Crystals of space group P-62m and their calculated density, density of states near the Fermi level and mean nearest-neighbour distance

Using GPAW with PBEsol, the density, density of states near the Fermi level and mean nearest-neighbour distance were calculated for 8 crystals of space group P-62m, and the results are collected below.

| crystal | density (g/cm³) | DOS within 0.2 eV of the Fermi level (states/eV per atom) | mean nearest-neighbour distance (Å) |
|---|---|---|---|
| Pt6Si2Ge | 16.281 | 0.207 | 2.44 |
| MnRhAs | 9.035 | 0.477 | 2.47 |
| NbCrGe | 8.401 | 0.562 | 2.50 |
| GaNi6Si2 | 8.045 | 0.563 | 2.35 |
| Ti3Co3Si2Pb | 7.646 | 0.762 | 2.38 |
| Ti3Co3Si2Sn | 6.652 | 0.754 | 2.39 |
| Ti3Co3Si2Ge | 6.435 | 0.740 | 2.40 |
| Zr3Ti3SiGe2 | 6.234 | 0.613 | 2.66 |

Crystals with a higher density tend to have a lower density of states near the Fermi level. The tendency does not hold for Ti3Co3Si2Pb and Zr3Ti3SiGe2. Although Ti3Co3Si2Pb has a higher density (7.646 g/cm³, against 6.234 g/cm³ for Zr3Ti3SiGe2), its density of states near the Fermi level of 0.762 states/eV per atom is higher than the 0.613 states/eV per atom of Zr3Ti3SiGe2. The 3 crystals that contain cobalt have a mean density of states near the Fermi level of 0.752 states/eV per atom, compared with 0.484 states/eV per atom for the rest.